The table lists 9 crystals that contain titanium. For each one it gives the formation energy, Fermi velocity and density of states near the Fermi level. All values were calculated with r2SCAN in VASP.

| crystal | formation energy (eV/atom) | mean Fermi velocity (×10⁵ m/s) | DOS within 0.2 eV of the Fermi level (states/eV per atom) |
|---|---|---|---|
| TiW (R-3m) | 0.285 | 3.9 | 1.39 |
| TiNi (CsCl type) | −0.339 | 3.6 | 1.26 |
| TiSb (rock salt) | −0.384 | 3.6 | 1.04 |
| Ti2TaBi (P4/mmm) | −0.120 | 3.4 | 0.76 |
| Ti2SiGe (Cmmm) | −0.502 | 3.7 | 0.53 |
| TiAl2Ag (P-6m2) | −0.223 | 4.0 | 0.44 |
| TiWN (P3m1) | −0.865 | 5.4 | 0.42 |
| TiVC2 (P4/mmm) | −0.787 | 4.5 | 0.42 |
| TiAlN2 (R-3m) | −1.620 | 5.0 | 0.33 |

As a rule, the Fermi velocity goes down as the density of states near the Fermi level goes up. It is a tendency, not a law. Not every crystal fits. TiW has a higher density of states near the Fermi level than Ti2TaBi, 1.39 states/eV per atom against 0.76 states/eV per atom. Yet its Fermi velocity is higher, 3.9 ×10⁵ m/s against 3.4 ×10⁵ m/s.